Summary of gap between filled and empty levels and outward shift of the neighbours in point defects in crystals that contain lead

The table lists gap between filled and empty levels and outward shift of the neighbours for 7 point defects in crystals that contain lead, calculated with rev-vdW-DF2 in Quantum ESPRESSO.

| crystal | crystal structure | defect | gap between filled and empty levels (eV) | mean outward shift of neighbours (Å) |
|---|---|---|---|---|
| CdPbBr4 | P2/m | Cd-on-Pb antisite, cell of 24 atoms | 2.48 | −0.206 |
| PbS | P6_3mc | S vacancy, cell of 35 atoms | 0.15 | −0.091 |
| PbSe | rock salt | Se-on-Pb antisite, cell of 32 atoms | 0.00 | −0.045 |
| SnPb4Te2S3 | R3m | Pb vacancy (site 1 of 4), cell of 29 atoms | 0.05 | 0.041 |
| Sr2Pb2SO3 | Fmm2 | O vacancy (site 1 of 2), cell of 31 atoms | 0.07 | 0.086 |
| PbO | P4/nmm | Pb vacancy, −1.5% biaxial strain in the (001) plane, cell of 31 atoms | 0.00 | 0.227 |
| MgPbO2 | P4mm | Pb vacancy (site 1 of 3), cell of 23 atoms | 0.00 | 0.596 |

Crystals whose outward shift of the neighbours is larger tend to have a smaller gap between filled and empty levels. One case against the tendency is the O vacancy in Sr2Pb2SO3 versus the Se-on-Pb antisite in PbSe: outward shift of the neighbours 0.086 Å against −0.045 Å, but gap between filled and empty levels 0.07 eV against 0.00 eV, so the gap between filled and empty levels of the O vacancy in Sr2Pb2SO3 is larger.